Elastic constant C11 and elastic constant C44 of crystals of two elements

In this section I turn to 14 crystals of two elements. Their elastic constant C11 and elastic constant C44, as listed below, come from calculations with PET-OMAD-S that I carried out in UPET.

| crystal | structure | C11 (GPa) | C44 (GPa) |
|---|---|---|---|
| VPd | P4/mmm | 412 | 137.3 |
| WSi2 | P6_222 | 409 | 126.7 |
| NbSi2 | P6_422 | 308 | 112.2 |
| CuIr | P4/mmm | 358 | 99.8 |
| HfAg | P4/nmm | 161 | 83.5 |
| TiC | zinc blende | 208 | 65.6 |
| CuAu3 | Cu3Au type | 190 | 42.5 |
| MgS | zinc blende | 69 | 25.8 |
| In2S3 | R-3c | 121 | 19.9 |
| Al3Co | P4/mmm | 239 | 15.1 |
| Li3Mg | Fm-3m | 21 | 14.8 |
| TlHg | CsCl type | 33 | 7.3 |
| BiF3 | ReO3 type | 170 | 6.0 |
| KI | rock salt | 28 | 3.0 |

A higher elastic constant C44 goes, in most cases, with a higher elastic constant C11. I note an exception in HfAg and Al3Co. Although HfAg has a higher elastic constant C44 (83.5 GPa) than Al3Co (15.1 GPa), its elastic constant C11 of 161 GPa is lower than the 239 GPa found for Al3Co. The highest elastic constant C11 in the table belongs to VPd and the lowest to Li3Mg.